## Computed density of states near the Fermi level and work function across a set of films with (100) faces

The table below lists the density of states near the Fermi level and work function of 9 films with (100) faces, all calculated with PBEsol in VASP 6.6.1. Prior to computing the properties, each structure was relaxed with LDA.

| crystal | crystal structure | film | DOS within 0.2 eV of the Fermi level (states/eV per atom) | work function (eV) |
|---|---|---|---|---|
| Ni6Pt(100) | C2/m | 14.9 Å | 1.6 | 4.8 |
| Nb2W3Mo2(100) | C2/m | 4.9 Å | 1.4 | 4.0 |
| ZrTiN(100) | Pmn2_1 | 6.3 Å | 1.0 | 3.1 |
| Ta5VC6(100) | C2/m | 19.8 Å | 0.3 | 3.7 |
| Hf2Ta3(100) | C2/m | 6.9 Å | 1.3 | 3.3 |
| InAu3(100) | Pmmn | 9.4 Å | 0.4 | 4.9 |
| CoGe(100) | C2/m | 5.6 Å | 0.8 | 4.5 |
| TiGe2(100) | Fddd | 6.2 Å | 0.9 | 4.1 |
| WMoSi4(100) | Cmmm | 6.7 Å | 0.6 | 4.3 |

Within this set, the density of states near the Fermi level does not follow the work function in any obvious way. The smallest work function is found for ZrTiN(100) (3.1 eV), the largest work function for InAu3(100) (4.9 eV).